Maximum shift of a host atom and maximum atomic spin moment across point defects in crystals that contain manganese, computed values

The table below lists the maximum shift of a host atom and maximum atomic spin moment of 10 point defects in crystals that contain manganese, all calculated with PBEsol in VASP 6.6.1.

| crystal | crystal structure | defect | max. shift of a host atom (Å) | max. spin moment of an atom (μB) |
|---|---|---|---|---|
| MnGa4 | Im-3m | Ga-on-Mn antisite, cell of 30 atoms | 0.07 | 1.01 |
| ZrMn2 | cubic Laves | Mn-on-Zr antisite, cell of 24 atoms | 0.08 | 3.11 |
| Mn2As | P4/nmm | Mn vacancy (12-fold site), cell of 23 atoms | 0.09 | 2.92 |
| NaMnSb | P4/nmm | Mn vacancy, cell of 23 atoms | 0.14 | 3.59 |
| MnSi | P2_13 | Si-on-Mn antisite, cell of 32 atoms | 0.16 | 0.96 |
| Mn2ZnTe3 | P-3m1 | Zn-on-Te antisite (next to 6 Mn), cell of 24 atoms | 0.16 | 3.78 |
| Li2MnSiO4 | I-42m | O vacancy (site 2 of 2), cell of 31 atoms | 0.17 | 4.34 |
| MgMnO2 | C2/m | Mn vacancy, cell of 31 atoms | 0.27 | 4.36 |
| Li2MnF4 | Cmmm | Mn-on-Li antisite, cell of 28 atoms | 0.30 | 4.54 |
| MnS | R-3m | S interstitial, cell of 29 atoms | 0.98 | 3.96 |

In the maximum shift of a host atom column the two ends are the S interstitial in MnS and the Ga-on-Mn antisite in MnGa4: the S interstitial in MnS has the largest maximum shift of a host atom with 0.98 Å, and the Ga-on-Mn antisite in MnGa4 the smallest maximum shift of a host atom with 0.07 Å. If you compare two crystals from the table, the one with the larger maximum shift of a host atom usually also has the larger maximum atomic spin moment. An example that breaks the trend is the Si-on-Mn antisite in MnSi, which has a larger maximum shift of a host atom than the Mn-on-Zr antisite in ZrMn2 (0.16 Å and 0.08 Å) but a maximum atomic spin moment that is smaller (0.96 μB and 3.11 μB).